**Crystals that contain caesium: density, volume per atom and band gap**

Calculations with WC, run in ABINIT 10.8.3, provide the density, volume per atom and band gap of the 10 crystals that contain caesium in the table below. Unlike the other columns, the mean atomic mass comes from the formula alone, not from the calculations.

```
crystal                     mean atomic mass (u)  density (g/cm³)  volume per atom (Å³)  band gap (eV)
CsHgBr3 (cubic perovskite)                114.64            5.591                  34.1          0.000
Cs2PdI6 (Fm-3m)                           125.96            5.386                  38.8          0.000
CsGeI3 (cubic perovskite)                 117.25            4.789                  40.7          0.348
Cs2PdBr6 (Fm-3m)                           94.63            4.747                  33.1          0.631
CsAu (CsCl type)                          164.94            7.678                  35.7          0.790
CsPbI3 (cubic perovskite)                 144.16            4.835                  49.5          1.215
CsPbBr3 (cubic perovskite)                115.96            4.687                  41.1          1.483
CsBr2F (P4/mmm)                            77.93            3.907                  33.1          1.734
CsF (rock salt)                            75.95            4.732                  26.7          5.416
CsMgF3 (cubic perovskite)                  42.84            4.841                  14.7          6.858
```

In most cases, a crystal with a higher mean atomic mass also shows a larger volume per atom. CsAu runs against this tendency: its mean atomic mass is higher than that of CsPbBr3 (164.94 u against 115.96 u), yet its volume per atom is smaller (35.7 Å³ against 41.1 Å³). The mean volume per atom is 24.8 Å³ among the 3 crystals that contain fluorine, compared with 39.0 Å³ among the others. The volume per atom ranges from 14.7 Å³ for CsMgF3 to 49.5 Å³ for CsPbI3.